# Computed gap between filled and empty levels and defect formation energy for magnesium interstitials

The entries in the table are the gap between filled and empty levels and defect formation energy of 11 magnesium interstitials, computed with PBEsol in VASP.

| crystal | crystal structure | defect | gap between filled and empty levels (eV) | defect formation energy (eV) |
|---|---|---|---|---|
| MgSiN2 | Pna2_1 | Mg interstitial, cell of 33 atoms | 0.8 | 7.27 |
| Mg6SeS5 | P3m1 | Mg interstitial, cell of 37 atoms | 0.7 | 2.61 |
| MgGaInO4 | R3m | Mg interstitial, cell of 29 atoms | 0.0 | 2.34 |
| MgZnO2 | P3m1 | Mg interstitial, +2% biaxial strain in the (0001) plane, cell of 37 atoms | 0.7 | 2.26 |
| Mg2AsI | P3m1 | Mg interstitial, cell of 37 atoms | 0.0 | 2.21 |
| MgZn3O4 | P3m1 | Mg interstitial, cell of 33 atoms | 0.0 | 2.03 |
| MgCd2SeS2 | Cm | Mg interstitial, −2.4% biaxial strain in the (11-20) plane, cell of 25 atoms | 0.7 | 1.40 |
| Mg3Sb2 | P-3m1 | Mg interstitial, −1.5% biaxial strain in the (0001) plane, cell of 46 atoms | 0.0 | 1.12 |
| Mg2Zn3CdO6 | R3 | Mg interstitial, cell of 25 atoms | 0.0 | 0.75 |
| MgSe2O5 | Pbcn | Mg interstitial, cell of 33 atoms | 2.6 | -1.62 |
| MgCoO2 | Pc | Mg interstitial, cell of 33 atoms | 0.0 | -1.62 |

If the crystals are sorted by defect formation energy, their gap between filled and empty levels shows no clear pattern. Taking the 6 crystals that contain oxygen as one group and the rest as another, the mean defect formation energy comes to 0.69 eV and 2.92 eV.